Crystals of space group R3m: volume per atom and formation energy

The table lists the volume per atom and formation energy of 10 crystals of space group R3m, calculated with optB88-vdW in CP2K. The results do not indicate which of these crystals can actually be made. Some of them have so far only been proposed on paper.

```
crystal     volume per atom (Å³)  formation energy (eV/atom)
GeBiSbTe4                 34.009                       -0.16
ZrPbSe3                   28.753                       -1.01
GeBiSbSe4                 26.828                       -0.06
ScZnAsSe                  26.339                       -0.83
Al6GaBiAs6                24.925                       -0.48
Ge2BiSbS5                 24.705                       -0.39
GeBiSbS4                  23.762                       -0.13
NbWSiC                    13.891                       -0.14
Hf2Si3C5                  12.691                        0.34
AlB4N5                     6.856                       -1.22
```

The formation energy and the volume per atom show no clear relation in this table. Moving down the group in the series GeBiSbS4 -0.13 eV/atom, GeBiSbSe4 -0.06 eV/atom, GeBiSbTe4 -0.16 eV/atom, the formation energy changes direction along the way.